For 8 crystals that contain phosphorus, the table lists effective hole mass and minimum direct gap as calculated at the PBE level in ABINIT 10.8.3.

```
crystal          hole mass (mₑ)  minimum direct gap (eV)
Ga2AsP (Cm)                0.13                    0.800
GaIn3P4 (Cm)               0.15                    0.482
Ga4AsP3 (Cm)               0.18                    1.138
AlGa4P5 (Imm2)             0.23                    1.765
AlGa4P5 (Cm)               0.23                    1.829
InB2P3 (R3)                0.34                    0.679
Li6AsP (P-6m2)             0.52                    2.028
YPO4 (I4_1/amd)            2.99                    5.988
```

I see a general tendency for effective hole mass and minimum direct gap to increase together. InB2P3 and Ga4AsP3 go against this: InB2P3 has the larger effective hole mass of the two (0.34 mₑ against 0.18 mₑ), yet its minimum direct gap is smaller (0.679 eV against 1.138 eV). I find a mean minimum direct gap of 1.203 eV for the 5 crystals that contain gallium and of 2.898 eV for the remainder. YPO4 has the largest minimum direct gap in the table, at 5.988 eV, and GaIn3P4 the smallest, at 0.482 eV.